Change in volume per atom and distance to the site's neighbours, calculated with PBE in VASP 6.6.1, for 6 point defects in crystals that contain silicon. Values are below.

```
crystal,crystal structure,defect,change in volume (%),mean distance to neighbours (Å)
HfPdSi,Pnma,25% Ta,-1.8,3.018
RuSi,P2_13,"Mn-doped, cell of 32 atoms",-0.8,2.669
HfTiSi2,Pmc2_1,12.5% Ta,0.0,2.714
V3Si,Pm-3n,12.5% As,0.3,2.656
MoSiN2,P3m1,25% Sn,6.9,2.027
Si2GeSnO8,Cmm2,"In-doped, cell of 24 atoms",7.9,2.112
```

- Largest value of distance to the site's neighbours is for HfPdSi with 25% Ta (3.018 Å). Smallest is for MoSiN2 with 25% Sn (2.027 Å).
- Crystals with a larger change in volume per atom mostly have a smaller distance to the site's neighbours. Not without exceptions.
- HfTiSi2 with 12.5% Ta is an exception with respect to Mn-doped RuSi. Its change in volume per atom is larger (0.0 % against -0.8 %), but its distance to the site's neighbours is larger (2.714 Å against 2.669 Å).